**Calculated density and volume per atom for crystals that contain copper**

Below are the density and volume per atom of 13 crystals that contain copper. They were calculated with UPET 0.3.1, using PET-OMAD-S. Unlike the other columns, the mean atomic mass was obtained from the formula alone.

```
crystal	density (g/cm³)	mean atomic mass (u)	volume per atom (Å³)
LaCuAs2 (P4/nmm)	7.21	88.1	20.292
NbCu3Te4 (P-43m)	6.51	99.2	25.306
CaCuO2 (Cmcm)	4.57	33.9	12.326
Ni3Cu3Sn2 (Pmm2)	9.64	75.5	13.009
CoCuO2 (R-3m)	6.66	38.6	9.631
Mg3CuAg4 (C222)	7.10	71.0	16.598
YAl8Cu4 (I4/mmm)	4.79	43.0	14.897
AlIn3Cu4O8 (P2/m)	6.17	47.1	12.680
Ba2LaCu3O7 (Pmmm)	6.74	55.1	13.565
Al8CuAg3 (C222)	5.04	50.3	16.550
CdCu2SnTe2S2 (Fmm2)	5.67	84.7	24.814
CuAsSe2 (P-4m2)	5.53	74.1	22.260
Cu3Sn (P-6m2)	8.57	77.3	14.982
```

As a tendency, the volume per atom was larger for crystals with a higher mean atomic mass. One exception was Ni3Cu3Sn2: its mean atomic mass was higher than that of Al8CuAg3 (75.5 u against 50.3 u), yet its volume per atom was smaller (13.009 Å³ against 16.550 Å³). The largest volume per atom was found for NbCu3Te4, at 25.306 Å³. The smallest volume per atom belonged to CoCuO2, at 9.631 Å³.